**Density of states near the Fermi level and distance to the site's neighbours across point defects in crystals that contain titanium**

The values below are calculated with PBE in GPAW and cover the density of states near the Fermi level and distance to the site's neighbours of 8 point defects in crystals that contain titanium.

| crystal | crystal structure | defect | DOS within 0.4 eV of the Fermi level (states/eV per atom) | mean distance to neighbours (Å) |
|---|---|---|---|---|
| ZrTiSi4 | P2_1/m | Ta-doped, cell of 24 atoms | 0.320 | 2.76 |
| TiSi2 | Cmcm | 25% Ge | 0.321 | 2.63 |
| Ba2TiNbO6 | P4/mmm | 16.7% Cl | 0.337 | 2.92 |
| TiBr3 | – | 16.7% Se, sheet | 0.351 | 2.41 |
| TiNbAlC | P-6m2 | 12.5% N | 0.374 | 2.14 |
| Ti8C5 | R-3m | 20% P | 0.513 | 2.37 |
| TiCl3 | – | 12.5% Pb, sheet | 0.581 | 2.83 |
| TiSiGe | Imm2 | 20% Al | 0.594 | 2.79 |

The largest distance to the site's neighbours belongs to Ba2TiNbO6 with 16.7% Cl, with 2.92 Å. At the other end, the distance to the site's neighbours of TiNbAlC with 12.5% N is smallest, with 2.14 Å. The density of states near the Fermi level and the distance to the site's neighbours show no clear relation in this table.